Calculated bulk moduli of crystals that contain aluminium

The following table collects bulk moduli for 19 crystals that contain aluminium. These are calculated values, obtained with PBEsol using GPAW. Unlike the other columns, the mean atomic mass does not come from the calculations but from the formula of each crystal.

| crystal | structure | bulk modulus (GPa) | mean atomic mass (u) |
|---|---|---|---|
| AlInBiAs | Pmm2 | 49.8 | 106 |
| AlInBiP | P3m1 | 53.2 | 95 |
| AlCo2W | P4/mmm | 248.6 | 82 |
| AlGaSbAs | I2_12_12_1 | 62.0 | 73 |
| AlRh | CsCl type | 209.0 | 65 |
| Al4Co3Os | Im-3m | 207.8 | 59 |
| GaAl3As4 | Pm-3m | 88.5 | 56 |
| Y2Al2SiGe | Amm2 | 91.7 | 55 |
| Al4SbAs2P | Pm | 69.4 | 51 |
| Al3Sn | Cmmm | 65.4 | 50 |
| AlFe | CsCl type | 190.9 | 41 |
| LaYAl2O6 | P4/mmm | 211.7 | 38 |
| Al7Ag | Cmmm | 87.5 | 37 |
| Al7Ru | Cmmm | 116.3 | 36 |
| Al3Cu | P4/mmm | 99.7 | 36 |
| YAlN2 | P3m1 | 138.6 | 36 |
| SrAlSiH | P3m1 | 54.8 | 36 |
| YAl3N4 | Cmmm | 223.0 | 28 |
| LiAlSi | half-Heusler | 65.4 | 21 |

If we compare the bulk modulus with the mean atomic mass, no clear pattern appears in this set of crystals. It should be kept in mind that these calculations say nothing about whether every crystal here can be made. Some are known only as calculated structures.